## Point defects in crystals that contain antimony: maximum shift of a host atom and defect formation energy

Listed here are 7 point defects in crystals that contain antimony together with their maximum shift of a host atom and defect formation energy, each value having been calculated at the rVV10 level in the unnamed code.

| crystal | crystal structure | defect | max. shift of a host atom (Å) | defect formation energy (eV) |
|---|---|---|---|---|
| GeSb4Te7 | P-3m1 | Te-on-Sb antisite (site 2 of 2), cell of 36 atoms | 0.059 | 0.98 |
| In3GeSbSe7 | P3m1 | Ge-on-In antisite (site 2 of 3), cell of 36 atoms | 0.099 | 0.95 |
| Ge2Sb4Te7Se | Cm | Te vacancy (site 5 of 7), cell of 27 atoms | 0.285 | 1.41 |
| GeBiSbTe4 | R3m | Ge interstitial, cell of 29 atoms | 0.390 | 1.70 |
| MnSbS3 | R-3 | S vacancy, cell of 29 atoms | 0.397 | 1.02 |
| Ge2SnSb2Te6 | R3m | Sb interstitial, cell of 34 atoms | 0.556 | 1.90 |
| GeBi3SbSe7 | P3m1 | Sb interstitial, cell of 37 atoms | 0.835 | 2.39 |

A larger maximum shift of a host atom is usually accompanied by a higher defect formation energy in this table. Not every pair follows the trend. The Ge-on-In antisite in In3GeSbSe7, whose maximum shift of a host atom is larger than that of the Te-on-Sb antisite in GeSb4Te7 (0.099 Å versus 0.059 Å), has a defect formation energy of 0.95 eV, which is lower than the 0.98 eV found for the Te-on-Sb antisite in GeSb4Te7.

Only neutral defects are treated, and the energies assume that atoms are exchanged with the pure elements.